**Table of transverse speed of sound and volume per atom for crystals of space group P-6m2**

The table lists transverse speed of sound and volume per atom for 11 crystals of space group P-6m2, calculated at the PET-OMAD-S level with UPET.

```
crystal    transverse speed of sound (km/s)  volume per atom (Å³)
V4AsPC2                                 4.6                  11.2
VMo3N4                                  4.3                   9.5
Zr2HfNbN4                               3.9                  11.3
ZrHfNb2N4                               3.8                  11.0
TiMoSi2                                 3.4                  14.6
Hf2Ta2CN3                               3.3                  11.2
TiNbIr6                                 3.0                  14.4
Li7Zn                                   2.7                  17.6
BaAlGe                                  2.7                  27.5
Na3Li3Sb2                               2.1                  24.4
Cu2BiSb                                 1.8                  19.8
```

The volume per atom ranges from 9.5 Å³ for VMo3N4 to 27.5 Å³ for BaAlGe. A higher transverse speed of sound generally goes with a smaller volume per atom across these crystals. Compare BaAlGe with Cu2BiSb: the transverse speed of sound is 2.7 km/s against 1.8 km/s, while the volume per atom is 27.5 Å³ against 19.8 Å³, so the volume per atom of BaAlGe is larger despite its higher transverse speed of sound.